# Densities of crystals that contain yttrium

Listed below are the densities of 13 crystals that contain yttrium, as calculated with r2SCAN in VASP. Mean atomic masses are derived from the formulas and do not come from the calculations.

| crystal | mean atomic mass (u) | density (g/cm³) |
|---|---|---|
| YSc2AlO6 (P-6m2) | 30 | 4.066 |
| YSc2GaN4 (Cm) | 38 | 5.297 |
| Y4SiO8 (C2/m) | 39 | 4.784 |
| YAl8Cu4 (I4/mmm) | 43 | 4.774 |
| Y6ScAlN8 (R-3m) | 45 | 5.533 |
| Y2O3 (Pbcn) | 45 | 5.318 |
| La4Y2O9 (C2/m) | 58 | 6.311 |
| Y2Zn17 (R-3m) | 68 | 7.265 |
| Y4Sb2S3 (P-43m) | 77 | 3.772 |
| Y2PTe2S (P-3m1) | 83 | 5.558 |
| Y2CuAu (Heusler) | 110 | 8.259 |
| YAuSn (half-Heusler) | 135 | 8.939 |
| YTlTe2 (I4/mcm) | 137 | 6.305 |

A higher mean atomic mass usually goes with a higher density in this table, with some exceptions. For Y4Sb2S3 and YSc2GaN4 the tendency is reversed: mean atomic mass 77 u against 38 u, density 3.772 g/cm³ against 5.297 g/cm³, so Y4Sb2S3 has the higher mean atomic mass but the lower density. For Y4Sb2S3, the heavier atoms are outweighed by a larger volume per atom: 34.0 Å³ against 11.9 Å³ for YSc2GaN4. This is why Y4Sb2S3 is the less dense of the two. At the top end of the density range stands YAuSn with 8.939 g/cm³. The bottom end is Y4Sb2S3 with 3.772 g/cm³. Similar mean atomic mass (135 u for YAuSn, 137 u for YTlTe2) goes here with a clearly different density (8.939 g/cm³ and 6.305 g/cm³). Averaged over the 3 crystals that contain aluminium, the density is 4.791 g/cm³, against 6.181 g/cm³ for the rest.